The table below lists the gap between filled and empty levels and defect formation energy of 10 sulfur vacancies, all calculated with rev-vdW-DF2 in VASP.

| crystal | crystal structure | defect | gap between filled and empty levels (eV) | defect formation energy (eV) |
|---|---|---|---|---|
| MnPS3 | C2/m | S vacancy (site 1 of 2), cell of 29 atoms | 0.759 | 1.24 |
| Mo2Te3S | P3m1 | S vacancy, cell of 23 atoms | 0.000 | 3.65 |
| WMoTe2S2 | P3m1 | S vacancy (next to 3 Mo), cell of 23 atoms | 0.000 | 3.63 |
| WSeS | Pm | S vacancy (site 1 of 4), cell of 23 atoms | 0.389 | 3.68 |
| Mo4SeS7 | P3m1 | S vacancy (site 5 of 7), cell of 35 atoms | 0.270 | 3.22 |
| PdSeS | Pca2_1 | S vacancy, cell of 23 atoms | 0.000 | 1.84 |
| NiPS3 | C2/m | S vacancy (site 1 of 2), cell of 29 atoms | 0.000 | 1.18 |
| Mo4Te3Se3S2 | P3m1 | S vacancy (site 2 of 2), cell of 35 atoms | 0.000 | 3.57 |
| Mo4Se3S5 | P3m1 | S vacancy (site 5 of 5), cell of 35 atoms | 0.025 | 3.29 |
| Al2SeS | P-6m2 | S vacancy, cell of 31 atoms | 0.673 | 3.92 |

If you compare the defect formation energy with the gap between filled and empty levels, you will not find a consistent pattern in this table. The defect formation energy ranges from 1.18 eV for the S vacancy in NiPS3 up to 3.92 eV for the S vacancy in Al2SeS.